## Table of density of states near the Fermi level and work function for films with (001) faces

The table below lists density of states near the Fermi level and work function for 9 films with (001) faces. All values were calculated with PW91 in VASP.

```
crystal          crystal structure                     film  DOS within 0.2 eV of the Fermi level (states/eV per atom)  work function (eV)
AlNi(001)                    P2_13                    9.3 Å                                                       0.37               4.390
NbSi2(001)                  I4/mmm                   16.3 Å                                                       0.33               4.278
WSi2(001)                        –  12 Å, Si at the surface                                                       0.52               4.527
W2Mo(001)                     Fmmm                   13.4 Å                                                       0.65               4.800
CuAuSn(001)                      –  13 Å, Sn at the surface                                                       0.46               4.582
Cu2Au2SnSb(001)                  –  13 Å, Sb at the surface                                                       0.39               4.723
W3Si4Ge2(001)                    –  12 Å, Ge at the surface                                                       0.65               4.546
InCu2Au2Sn(001)                  –  13 Å, In at the surface                                                       0.45               4.294
W3Si4As2(001)                    –  12 Å, As at the surface                                                       0.72               4.997
```

Crystals with a larger work function mostly have a higher density of states near the Fermi level as well. It is a tendency, not a strict rule. Compare Cu2Au2SnSb(001) with WSi2(001). Cu2Au2SnSb(001) has the larger work function of the two, 4.723 eV against 4.527 eV. Its density of states near the Fermi level is still lower, 0.39 states/eV per atom against 0.52 states/eV per atom. Averaged over the 4 crystals that contain tungsten, the density of states near the Fermi level is 0.64 states/eV per atom. For the rest it is 0.40 states/eV per atom.